**Volume per atom, density and formation energy of crystals that contain oxygen, calculated values**

Using SevenNet 0.13.0 with SevenNet-0, the volume per atom, density and formation energy were calculated for 14 crystals that contain oxygen, and the results are collected below. Unlike the other columns, the mean atomic mass is determined by the formula alone.

| crystal | volume per atom (Å³) | density (g/cm³) | mean atomic mass (u) | formation energy (eV/atom) |
|---|---|---|---|---|
| Mg2Al3GaO8 (R-3m) | 10.0 | 3.89 | 23.4 | -2.8015 |
| CaAlSnBO6 (R3) | 12.3 | 3.95 | 29.3 | -2.4179 |
| CuSbC2O6 (R-3) | 11.2 | 4.54 | 30.5 | -1.1473 |
| MgZn3O4 (R3m) | 12.4 | 4.77 | 35.6 | -1.7627 |
| NaLaZr2O6 (Pmm2) | 14.6 | 5.00 | 44.0 | -3.1303 |
| TiIrRu2O8 (P2/m) | 10.8 | 7.27 | 47.5 | -1.4489 |
| ScTaO4 (P2/c) | 12.0 | 6.69 | 48.3 | -3.2436 |
| Zn2SnO3 (P3m1) | 14.6 | 5.66 | 49.6 | -1.2731 |
| Sr2TiTaO6 (P4/mmm) | 13.0 | 6.41 | 50.0 | -3.0763 |
| Ba3Ti2SnO9 (Pmm2) | 13.9 | 6.14 | 51.4 | -2.8353 |
| Ta2SO4 (C2/m) | 21.3 | 5.10 | 65.4 | -2.3266 |
| Sr2HgPdO4 (P4/mmm) | 18.9 | 6.01 | 68.3 | -1.5211 |
| TaPb2BiO6 (R-3) | 15.6 | 9.56 | 90.0 | -1.7774 |
| Eu3GaO (Pm-3m) | 24.5 | 7.35 | 108.3 | -1.3732 |

Of all entries, the volume per atom is largest for Eu3GaO, at 24.5 Å³, and smallest for Mg2Al3GaO8, at 10.0 Å³. Crystals with a higher mean atomic mass tend to have a larger volume per atom as well. The tendency does not hold for TiIrRu2O8 and CaAlSnBO6. Although TiIrRu2O8 has a higher mean atomic mass (47.5 u, against 29.3 u for CaAlSnBO6), its volume per atom of 10.8 Å³ is smaller than the 12.3 Å³ of CaAlSnBO6.